# Maximum gap near the Fermi level, substitution energy and change in volume per atom for a set of antimony-doped crystals

Each row of the table below is one of 16 antimony-doped crystals. The columns give the maximum gap near the Fermi level, substitution energy and change in volume per atom, which we calculated with LDA in VASP 6.6.1.

<table>
<tr><th>crystal</th><th>crystal structure</th><th>defect</th><th>max. gap near the Fermi level (eV)</th><th>substitution energy (eV)</th><th>change in volume (%)</th></tr>
<tr><td>AlGa4As3P2</td><td>R3m</td><td>Sb-doped, cell of 30 atoms</td><td>0.629</td><td>0.701</td><td>1.7</td></tr>
<tr><td>Si5GeN8</td><td>I-4</td><td>Sb-doped, cell of 28 atoms</td><td>1.530</td><td>5.637</td><td>4.8</td></tr>
<tr><td>SiC</td><td>zinc blende</td><td>Sb-doped, cell of 54 atoms</td><td>1.293</td><td>4.059</td><td>1.6</td></tr>
<tr><td>Si3Ge3N8</td><td>C2</td><td>Sb-doped, cell of 28 atoms</td><td>1.742</td><td>3.909</td><td>3.4</td></tr>
<tr><td>Mg5CdTe6</td><td>C2</td><td>Sb-doped, cell of 36 atoms</td><td>0.375</td><td>2.130</td><td>1.3</td></tr>
<tr><td>WMoS4</td><td>P-6m2</td><td>Sb-doped, cell of 24 atoms</td><td>0.450</td><td>5.765</td><td>3.4</td></tr>
<tr><td>Si7Ge</td><td>R3m</td><td>Sb-doped, cell of 32 atoms</td><td>0.323</td><td>0.951</td><td>1.2</td></tr>
<tr><td>Mg2ZnO3</td><td>P-3m1</td><td>Sb-doped, +1.2% biaxial strain in the (0001) plane, cell of 24 atoms</td><td>1.428</td><td>8.018</td><td>4.3</td></tr>
<tr><td>Li3Bi</td><td>P6_3/mmc</td><td>Sb-doped, cell of 24 atoms</td><td>0.295</td><td>−0.381</td><td>−1.2</td></tr>
<tr><td>MgZnO2</td><td>P-4m2</td><td>Sb-doped, cell of 32 atoms</td><td>1.765</td><td>5.767</td><td>3.9</td></tr>
<tr><td>Si2GeN4</td><td>R3m</td><td>Sb-doped, cell of 28 atoms</td><td>1.985</td><td>3.975</td><td>3.9</td></tr>
<tr><td>PbO</td><td>P6_3mc</td><td>Sb-doped, cell of 32 atoms</td><td>1.198</td><td>0.502</td><td>−1.1</td></tr>
<tr><td>HfNiSn</td><td>half-Heusler</td><td>Sb-doped, cell of 24 atoms</td><td>0.445</td><td>−0.032</td><td>0.0</td></tr>
<tr><td>SiGe</td><td>zinc blende</td><td>Sb-doped, cell of 32 atoms</td><td>0.460</td><td>0.879</td><td>1.6</td></tr>
<tr><td>Zr3Si5C8</td><td>P-4</td><td>Sb-doped, cell of 32 atoms</td><td>0.296</td><td>2.323</td><td>2.4</td></tr>
<tr><td>SrLi2GeS4</td><td>I-42m</td><td>Sb-doped, +0.8% biaxial strain in the (001) plane, cell of 32 atoms</td><td>1.143</td><td>1.966</td><td>1.5</td></tr>
</table>

Of all the crystals, Sb-doped Si2GeN4 had the largest maximum gap near the Fermi level (1.985 eV), while Sb-doped Li3Bi had the smallest (0.295 eV). As a rule, a larger change in volume per atom went along with a larger maximum gap near the Fermi level in this table. The rule was a tendency, and it had exceptions. Not all crystals followed this. Compared with Sb-doped PbO, Sb-doped Zr3Si5C8 had a larger change in volume per atom, 2.4 % against −1.1 %, and still a smaller maximum gap near the Fermi level, 0.296 eV against 1.198 eV. Likewise, Sb-doped WMoS4 had a larger change in volume per atom than Sb-doped SiC (3.4 % versus 1.6 %). Its maximum gap near the Fermi level, however, was smaller: we obtained 0.450 eV for Sb-doped WMoS4 and 1.293 eV for Sb-doped SiC. Averaged over the 3 crystals that contain nitrogen, the maximum gap near the Fermi level was 1.752 eV. Averaged over the others, it was 0.777 eV. In these calculations the defects carried no charge, and the energies assumed that atoms were exchanged with the pure elements.